A look at band gaps in crystals of four elements

Using SIESTA 5.4.2 and WC, we calculated the band gaps for 11 crystals of four elements, and the table shows the results. Unlike the other properties, the mean atomic mass needs no calculation beyond simple arithmetic, since it comes straight from the formula.

| crystal | mean atomic mass (u) | band gap (eV) |
|---|---|---|
| ZrHf2TiO8 (I-42m) | 52.0 | 3.306 |
| ZrSnPb2O6 (P4/mmm) | 72.0 | 2.156 |
| AlGaAsP (Pmc2_1) | 50.7 | 1.329 |
| Al2In2AsP3 (Pmm2) | 56.4 | 1.253 |
| AlGa3As3P (Cm) | 61.5 | 0.899 |
| AlGa3Ag4O8 (R-3m) | 49.7 | 0.813 |
| NiPdSiGe (Pm) | 66.5 | 0.000 |
| Sr2NbBiO6 (P4/mmm) | 57.3 | 0.000 |
| Sr2CuWO6 (I4/m) | 51.9 | 0.000 |
| TiRu2BiO6 (R3) | 55.5 | 0.000 |
| Ba6AgBiN2 (P-6m2) | 116.9 | 0.000 |

On average, the band gap is 0.000 eV for the 3 crystals that contain bismuth and 1.220 eV for the others. Sorting the crystals by band gap does not bring any clear order to their mean atomic masses.